Computed bulk modulus, Debye temperature, shear modulus and Poisson's ratio for a set of crystals that contain aluminium

Values of bulk modulus, Debye temperature, shear modulus and Poisson's ratio are given for 8 crystals that contain aluminium. They were obtained from MACE-MPA-0 calculations run in MACE.

| crystal | structure | bulk modulus (GPa) | elastic Debye temperature (K) | shear modulus (GPa) | Poisson's ratio |
|---|---|---|---|---|---|
| Ti3Al3CoIr2Ru3 | Imm2 | 240 | 478.19 | 115.60 | 0.2922 |
| AlGaFe2Co4 | P4/mmm | 214 | 514.96 | 97.15 | 0.3031 |
| AlSbO3 | cubic perovskite | 188 | 586.00 | 91.66 | 0.2906 |
| Al2Pt | antifluorite | 117 | 279.28 | 36.96 | 0.3575 |
| Al2Ni2Cu3Ag3 | Pm | 107 | 299.71 | 37.72 | 0.3419 |
| Al8C4S3O | R3m | 89 | 585.83 | 49.42 | 0.2659 |
| Al8AsP7 | R3 | 81 | 473.89 | 39.81 | 0.2886 |
| AlGa | R-3m | 71 | 245.25 | 16.47 | 0.3923 |

A higher Poisson's ratio mostly goes with a lower Debye temperature in these crystals. The trend does not hold for AlGaFe2Co4 relative to Al8AsP7: Poisson's ratio 0.3031 against 0.2886, Debye temperature 514.96 K against 473.89 K. The crystal with the higher Poisson's ratio thus has the higher Debye temperature. Extremes of Poisson's ratio: maximum 0.3923 (AlGa), minimum 0.2659 (Al8C4S3O).